Fermi velocity and density of states near the Fermi level of crystals of space group R-3m: Calculated Values

The table lists the Fermi velocity and density of states near the Fermi level of 7 crystals of space group R-3m, calculated with LDA in Elk. The geometries used here were relaxed with PBE+D3(BJ) in an earlier step.

| crystal | mean Fermi velocity (×10⁵ m/s) | DOS within 0.2 eV of the Fermi level (states/eV per atom) |
|---|---|---|
| ScCl | 0.91 | 1.759 |
| MoCl | 2.37 | 1.021 |
| Ca2P | 2.67 | 0.711 |
| Ca2O | 2.38 | 0.528 |
| PtTe | 7.98 | 0.492 |
| S | 15.00 | 0.441 |
| Ca2N | 4.35 | 0.318 |

As the density of states near the Fermi level increases, the Fermi velocity mostly decreases. Ca2P and Ca2O run against this tendency: Ca2P has the higher density of states near the Fermi level (0.711 states/eV per atom against 0.528 states/eV per atom), yet its Fermi velocity is higher, 2.67 ×10⁵ m/s against 2.38 ×10⁵ m/s. The highest density of states near the Fermi level in the table belongs to ScCl, at 1.759 states/eV per atom, and the lowest to Ca2N, at 0.318 states/eV per atom.